### The refractive index and birefringence of crystals that contain zirconium

The following data cover 8 crystals that contain zirconium. Their refractive index and birefringence were calculated with PBEsol, using Quantum ESPRESSO. The column of mean atomic mass follows directly from each formula rather than from the calculations.

```
crystal     structure  long-wavelength refractive index  mean atomic mass (u)  birefringence, extraordinary less ordinary index
ZrTiPb2O6        I4mm                               2.6                    65                                             -0.06
BaSrZrHfO6      F-43m                               2.2                    59                                              0.00
BaCaZrHfO6      F-43m                               2.2                    54                                              0.00
CsRbZrF6         P3m1                               1.5                    47                                             -0.02
KBaZrNbO6       F-43m                               2.3                    46                                              0.00
ZrGe2SnO6         R3m                               2.2                    45                                             -0.06
ZrO2         I4_1/amd                               2.1                    41                                             -0.05
ZrSi5N8           I-4                               2.3                    25                                              0.02
```

Of the crystals listed, ZrTiPb2O6 has the highest refractive index (2.6) and CsRbZrF6 the lowest refractive index (1.5). Judged from this table, mean atomic mass and refractive index are not related in any obvious manner.